Calculations with PBEsol in Quantum ESPRESSO have now been completed for 16 manganese-doped crystals, and the table presents the resulting maximum gap near the Fermi level and maximum atomic spin moment.

```
crystal	crystal structure	defect	max. gap near the Fermi level (eV)	max. spin moment of an atom (μB)
CsLi2Cl3	Cmcm	Mn-doped, cell of 24 atoms	1.61	3.5
SrTiO3	cubic perovskite	Mn-doped, cell of 40 atoms	1.47	2.3
MgZnO2	P3m1	Mn-doped, +3% biaxial strain in the (0001) plane, cell of 36 atoms	0.76	3.9
ZnCdSeS	Pmm2	Mn-doped, +0.75% biaxial strain in the (100) plane, cell of 32 atoms	0.68	4.0
AlFeO3	R32	Mn-doped, cell of 40 atoms	0.63	3.5
CdTe	zinc blende	Mn-doped, cell of 32 atoms	0.57	4.2
MgZn2O3	P3m1	Mn-doped, cell of 36 atoms	0.56	3.8
Li4NCl	C2/m	Mn-doped, −1.5% biaxial strain in the (10-10) plane, cell of 24 atoms	0.54	2.9
Cs2TiCu2Se4	P4_2/mcm	Mn-doped, cell of 36 atoms	0.51	3.5
Cd5SeS4	Cm	Mn-doped, cell of 30 atoms	0.47	4.0
ZnO	wurtzite	Mn-doped, cell of 36 atoms	0.44	3.8
LiLa2FeO6	R-3	Mn-doped, cell of 40 atoms	0.43	2.2
Cd5Te4Se	R3m	Mn-doped, cell of 30 atoms	0.39	4.2
Al2Ga3InN6	P3m1	Mn-doped, cell of 36 atoms	0.30	3.0
MgZn4CdO6	Pmm2	Mn-doped, cell of 24 atoms	0.29	3.7
Li3N	P6/mmm	Mn-doped, +1% biaxial strain in the (0001) plane, cell of 32 atoms	0.28	3.0
```

No clear relation between maximum gap near the Fermi level and maximum atomic spin moment is apparent in this table.